## The surface energy and work function of films with (100) faces that contain aluminium

The following table gathers calculated surface energy and work function for 10 films with (100) faces that contain aluminium. The calculations were performed in SIESTA 5.4.2 at the PBE level.

\begin{tabular}{lrrrr}
\hline
crystal & crystal structure & film & surface energy (J/m²) & work function (eV) \\
\hline
Sc2Al3GaN6(100) & C2/m & 4.5 Å & 2.84 & 3.15 \\
AlCoAg(100) & I4mm & 7.3 Å & 2.00 & 3.70 \\
TiAl2(100) & Cmmm & 5.9 Å & 1.81 & 3.89 \\
TiAl3(100) & I4/mmm & 5.8 Å & 1.79 & 4.10 \\
AlCu(100) & C2/m & 6.0 Å & 1.60 & 4.02 \\
Al2Pt(100) & I4/mcm & 12.2 Å & 1.49 & 3.85 \\
Ti2AlAs(100) & Imm2 & 5.1 Å & 1.48 & 3.43 \\
Al6Cu(100) & C2/m & 13.3 Å & 1.07 & 4.12 \\
BaAl4(100) & I4/mmm & 11.4 Å & 0.84 & 3.07 \\
NaAlGe(100) & P4/nmm & 8.4 Å & 0.59 & 2.99 \\
\hline
\end{tabular}

No crystal in the table exceeds Sc2Al3GaN6(100) in surface energy (2.84 J/m²), and none falls below NaAlGe(100) (0.59 J/m²). Within this table, the work function and the surface energy show no clear relation to one another.